## Calculated mean nearest-neighbour distance and formation energy for crystals that contain selenium

Using UPET with PET-OMAD-S, the mean nearest-neighbour distance and formation energy were calculated for 10 crystals that contain selenium. The table below shows what came out. The mean atomic mass in the table comes from the formula of each crystal, not from the calculations.

```
crystal        structure  mean nearest-neighbour distance (Å)  mean atomic mass (u)  formation energy (eV/atom)
Ga2In2TeSe3         Fmm2                                 2.65                  91.7                      -0.409
Cd3SeS2             Imm2                                 2.54                  80.1                      -0.608
ZnCd5Se6           P-3m1                                 2.77                  91.8                      -0.455
MgZn3Se2S2            Cm                                 2.38                  55.3                      -0.855
Sr3PbSe4           Pm-3m                                 3.09                  98.2                      -1.698
Zn4CdSe5           I-4m2                                 2.46                  76.9                      -0.644
AlInSe3              R3c                                 2.56                  75.7                      -0.611
Mg2Hg2SeS3           R3m                                 2.48                  78.1                      -0.758
Cd3Hg3Te2SeS3       P31m                                 2.59                 114.1                      -0.305
Cd5Te3Se2             Cm                                 2.69                 110.3                      -0.445
```

Among these crystals, the mean nearest-neighbour distance is largest for Sr3PbSe4, where it reaches 3.09 Å. It is smallest for MgZn3Se2S2, at 2.38 Å. There is a tendency in the table: where the mean atomic mass is higher, the mean nearest-neighbour distance is usually larger as well. It is a tendency, not a strict law, so some crystals may not follow it. We can see an exception when we compare Cd3Hg3Te2SeS3 with ZnCd5Se6. Cd3Hg3Te2SeS3 has the higher mean atomic mass (114.1 u against 91.8 u), and yet its mean nearest-neighbour distance of 2.59 Å is smaller than the 2.77 Å of ZnCd5Se6.

Calculations of this kind do not tell us whether all of these crystals can actually be made. Some of them exist only on paper.